**Calculated band gap, maximum zone-centre phonon frequency without LO shift and volume per atom of crystals that contain arsenic**

For 10 crystals that contain arsenic, we calculated the band gap, maximum zone-centre phonon frequency without LO shift and volume per atom using rSCAN as implemented in GPAW 26.7.0, and the results are collected here. Mean atomic masses are taken from the chemical formulas rather than from the calculations.

| crystal | band gap (eV) | max. phonon at Γ, no LO shift (cm⁻¹) | volume per atom (Å³) | mean atomic mass (u) |
|---|---|---|---|---|
| Al4AsP3 (I-42m) | 1.7 | 434.2 | 21.046 | 34 |
| GaAs (rock salt) | 0.0 | 110.1 | 18.910 | 72 |
| AlGaSbAs (P3m1) | 0.0 | 360.1 | 26.066 | 73 |
| BAs (zinc blende) | 1.4 | 702.1 | 13.682 | 43 |
| AlAs (rock salt) | 0.0 | 173.1 | 18.173 | 51 |
| LiZnAs (half-Heusler) | 1.2 | 333.2 | 17.180 | 49 |
| GaAs (wurtzite) | 0.9 | 272.3 | 22.915 | 72 |
| GaAs (zinc blende) | 0.9 | 271.8 | 22.914 | 72 |
| YAs (rock salt) | 0.0 | 177.0 | 24.594 | 82 |
| InAs (rock salt) | 0.0 | 112.8 | 22.892 | 95 |

As a general tendency, the band gap is larger in crystals whose maximum zone-centre phonon frequency without LO shift is higher. An exception appears for AlGaSbAs and GaAs (zinc blende), where AlGaSbAs has the higher maximum zone-centre phonon frequency without LO shift (360.1 cm⁻¹ against 271.8 cm⁻¹) but a smaller band gap (0.0 eV against 0.9 eV). The maximum zone-centre phonon frequency without LO shift shows no steady trend as one element moves down its group (AlAs 173.1 cm⁻¹, GaAs (rock salt) 110.1 cm⁻¹, InAs 112.8 cm⁻¹).